Listed: 13 crystals that contain gallium, with their volume per atom, density and density of states near the Fermi level from LDA calculations in CP2K.

```json
[
  {"crystal": "Ga2In3Sb5 (R3m)", "volume per atom (Å³)": 31.38, "density (g/cm³)": 5.78, "DOS within 0.2 eV of the Fermi level (states/eV per atom)": 0.03},
  {"crystal": "Ga2InBi2P (P3m1)", "volume per atom (Å³)": 28.60, "density (g/cm³)": 6.81, "DOS within 0.2 eV of the Fermi level (states/eV per atom)": 0.13},
  {"crystal": "GaInBiP (Pmm2)", "volume per atom (Å³)": 27.42, "density (g/cm³)": 6.43, "DOS within 0.2 eV of the Fermi level (states/eV per atom)": 0.08},
  {"crystal": "Ga3Bi2P (Imm2)", "volume per atom (Å³)": 26.42, "density (g/cm³)": 6.89, "DOS within 0.2 eV of the Fermi level (states/eV per atom)": 0.05},
  {"crystal": "Ga3Sb2As (P3m1)", "volume per atom (Å³)": 25.95, "density (g/cm³)": 5.63, "DOS within 0.2 eV of the Fermi level (states/eV per atom)": 0.03},
  {"crystal": "AlGa2BSb4 (R3m)", "volume per atom (Å³)": 25.31, "density (g/cm³)": 5.45, "DOS within 0.2 eV of the Fermi level (states/eV per atom)": 0.03},
  {"crystal": "GaInSe3 (R32)", "volume per atom (Å³)": 22.95, "density (g/cm³)": 6.10, "DOS within 0.2 eV of the Fermi level (states/eV per atom)": 0.13},
  {"crystal": "MgGaIn2 (I-4m2)", "volume per atom (Å³)": 21.72, "density (g/cm³)": 6.19, "DOS within 0.2 eV of the Fermi level (states/eV per atom)": 0.37},
  {"crystal": "LaGa2Ni (Cmmm)", "volume per atom (Å³)": 18.73, "density (g/cm³)": 7.47, "DOS within 0.2 eV of the Fermi level (states/eV per atom)": 0.71},
  {"crystal": "MgGa5 (P-6m2)", "volume per atom (Å³)": 18.17, "density (g/cm³)": 5.68, "DOS within 0.2 eV of the Fermi level (states/eV per atom)": 0.40},
  {"crystal": "Ga2InBiN2 (P3m1)", "volume per atom (Å³)": 17.95, "density (g/cm³)": 7.57, "DOS within 0.2 eV of the Fermi level (states/eV per atom)": 0.20},
  {"crystal": "GaAlP2 (Pmmn)", "volume per atom (Å³)": 16.03, "density (g/cm³)": 4.11, "DOS within 0.2 eV of the Fermi level (states/eV per atom)": 0.44},
  {"crystal": "AlGaP2N4 (Pmm2)", "volume per atom (Å³)": 10.74, "density (g/cm³)": 4.15, "DOS within 0.2 eV of the Fermi level (states/eV per atom)": 0.13}
]
```

For the 3 crystals that contain antimony, the density of states near the Fermi level averages 0.03 states/eV per atom. For the remaining crystals it averages 0.26 states/eV per atom. In most cases, the crystal with the higher density of states near the Fermi level has the smaller volume per atom.

This does not hold for Ga2InBi2P and AlGa2BSb4. The density of states near the Fermi level of Ga2InBi2P, 0.13 states/eV per atom, exceeds the 0.03 states/eV per atom of AlGa2BSb4, but the volume per atom of Ga2InBi2P is larger: 28.60 Å³ against 25.31 Å³. LaGa2Ni and AlGaP2N4 also depart from the tendency: the density of states near the Fermi level of LaGa2Ni, 0.71 states/eV per atom, is higher than that of AlGaP2N4, 0.13 states/eV per atom, but the volume per atom of LaGa2Ni, 18.73 Å³, is larger than that of AlGaP2N4, 10.74 Å³.